The defect formation energy and maximum gap near the Fermi level of nitrogen vacancies

The table lists the defect formation energy and maximum gap near the Fermi level of 13 nitrogen vacancies. The values were calculated with PBEsol in the unnamed code.

| crystal | crystal structure | defect | defect formation energy (eV) | max. gap near the Fermi level (eV) |
|---|---|---|---|---|
| Mg3ZnSi4N8 | P1 | N vacancy (site 2 of 8), cell of 31 atoms | 5.3 | 1.7 |
| GaAlN2 | P-4m2 | N vacancy (next to 2 Al and 2 Ga), cell of 31 atoms | 4.5 | 2.0 |
| ScAl3Ga2N6 | Cm | N vacancy (site 2 of 6), cell of 35 atoms | 4.4 | 2.0 |
| GaN | zinc blende | N vacancy, cell of 31 atoms | 3.9 | 2.4 |
| ZrHf2Si3N8 | P1 | N vacancy (site 1 of 8), cell of 27 atoms | 3.8 | 0.8 |
| Sc4InN5 | R-3m | N vacancy (site 3 of 3), cell of 29 atoms | 3.7 | 0.8 |
| Sc3AlN4 | C2/m | N vacancy (next to 1 Al and 5 Sc), cell of 31 atoms | 3.5 | 0.5 |
| MgGeN2 | Pna2_1 | N vacancy (site 2 of 2), cell of 31 atoms | 3.2 | 1.6 |
| AlIn2N3 | Cm | N vacancy (site 3 of 6), cell of 23 atoms | 3.0 | 1.1 |
| ScInN2 | R-3m | N vacancy, +1.6% biaxial strain in the (0001) plane, cell of 27 atoms | 2.8 | 1.5 |
| YSc2In2N5 | C2/m | N vacancy (next to 3 In, 1 Sc and 2 Y), cell of 29 atoms | 2.6 | 0.8 |
| AlIn5N6 | P3m1 | N vacancy (site 6 of 6), cell of 35 atoms | 2.2 | 0.3 |
| Sc3Al2InN6 | P3m1 | N vacancy (site 4 of 6), cell of 47 atoms | 1.8 | 0.4 |

Among these crystals, the defect formation energy is highest for the N vacancy in Mg3ZnSi4N8 and lowest for the N vacancy in Sc3Al2InN6. The values are 5.3 eV and 1.8 eV. The table shows a tendency. The larger the maximum gap near the Fermi level, the higher the defect formation energy, in most cases. The N vacancy in GaN goes against this tendency when set beside the N vacancy in Mg3ZnSi4N8. Its maximum gap near the Fermi level is larger (2.4 eV against 1.7 eV). Its defect formation energy is lower (3.9 eV against 5.3 eV). Averaged over the 6 crystals that contain indium, the defect formation energy is 2.7 eV. Averaged over the others, it is 4.1 eV. The energies refer to neutral defects, with atoms exchanged with the pure elements.